# Crystals that contain thallium: elastic constant C11 and minimum optical phonon frequency

We calculated elastic constant C11 and minimum optical phonon frequency for 15 crystals that contain thallium with PBE, running GPAW 26.7.0. The values follow. Mean atomic mass needs no calculation and is derived from the formula.

```
crystal	structure	mean atomic mass (u)	C11 (GPa)	min. optical phonon at Γ (cm⁻¹)
NbTlC2	P6_3mc	80	194	31.86
Al2TlP3	I-4m2	59	131	65.15
TiTl2As2S6	P-3	73	69	32.91
HfTl2As2S6	P-3	84	67	30.95
Li2AlTl	Heusler	61	40	124.41
Sr2TlAsI2	P-6m2	118	38	30.98
TlPbI3	cubic perovskite	158	38	-38.21
TiTl2AgF6	Fm-3m	68	32	-54.77
Li2InTl	F-43m	83	28	102.91
Na2InTl	F-43m	91	24	74.74
K2InTl	F-43m	99	22	63.08
CsTlBrCl	P4mm	113	21	22.07
Tl3Br2Cl	P-6m2	135	20	18.00
Tl3ICl2	P-6m2	135	20	19.22
CsTlICl	P4mm	125	19	21.26
```

Crystals with a higher elastic constant C11 mostly have a lower mean atomic mass. TlPbI3 and CsTlBrCl go against this tendency. The elastic constant C11 of TlPbI3 is 38 GPa and that of CsTlBrCl is 21 GPa, but the mean atomic mass of TlPbI3, 158 u, is higher than that of CsTlBrCl, 113 u.

The table lists some phonon frequencies as negative. These are imaginary frequencies and show that this form of the structure is not stable.